# Band gaps for a set of crystals of space group P4_12_12

This table gives the band gaps of 9 crystals of space group P4_12_12. The figures were calculated, using PBE within GPAW 26.7.0. We take the structures as relaxed with PBEsol, a separate method from the one behind the tabulated values. The mean atomic mass in the table is not a calculated result. It follows directly from the chemical formula.

```
crystal,mean atomic mass (u),band gap (eV)
CO2,15,6.7
LiAlO2,16,4.8
LiScO2,21,4.4
PbF2,82,4.2
GeF2,37,4.0
GeO2,35,3.5
LiGaO2,27,3.4
SnF2,52,3.2
TeO2,53,2.8
```

Of the crystals listed, CO2 has the largest band gap (6.7 eV) and TeO2 the smallest (2.8 eV). As a general trend, a crystal with a higher mean atomic mass tends to have a smaller band gap. Compare PbF2 with LiGaO2. The mean atomic mass is 82 u for PbF2 and 27 u for LiGaO2, so PbF2 has the higher mean atomic mass, but its band gap is larger: 4.2 eV against 3.4 eV. The series GeF2 4.0 eV, SnF2 3.2 eV, PbF2 4.2 eV replaces one element by the next one down its group, and the band gap goes up at some steps and down at others.